### Calculated maximum atomic spin moment, formation energy and volume per atom of crystals of space group P4_2nm

The maximum atomic spin moment, formation energy and volume per atom listed here for 7 crystals of space group P4_2nm are calculated values. We obtained them with PBE+U in VASP 6.6.1. No calculation went into the mean atomic mass. It is derived from the formula of each crystal.

```
crystal	max. spin moment of an atom (μB)	mean atomic mass (u)	formation energy (eV/atom)	volume per atom (Å³)
VFeAgF6	3.79	36.52	-2.546	14.14
MnNiAgF6	4.31	37.28	-2.248	13.35
MnCuF6	3.21	29.06	-2.232	12.43
LiFeCuF6	4.41	26.70	-2.492	11.40
TiCoSbO6	3.10	36.06	-2.224	11.04
MnFeSbO6	4.31	36.50	-1.817	10.90
VMnFeO6	4.27	28.64	-1.931	10.17
```

As a rule, the volume per atom is smaller where the formation energy is higher. This is a tendency, not a strict law. Compare MnNiAgF6 with LiFeCuF6. Although MnNiAgF6 has the higher formation energy (-2.248 eV/atom, against -2.492 eV/atom), its volume per atom of 13.35 Å³ is larger than the 11.40 Å³ of LiFeCuF6. The 3 crystals that contain oxygen have a mean formation energy of -1.991 eV/atom. The others have a mean of -2.380 eV/atom. Of the crystals listed, MnFeSbO6 has the highest formation energy (-1.817 eV/atom) and VFeAgF6 the lowest (-2.546 eV/atom).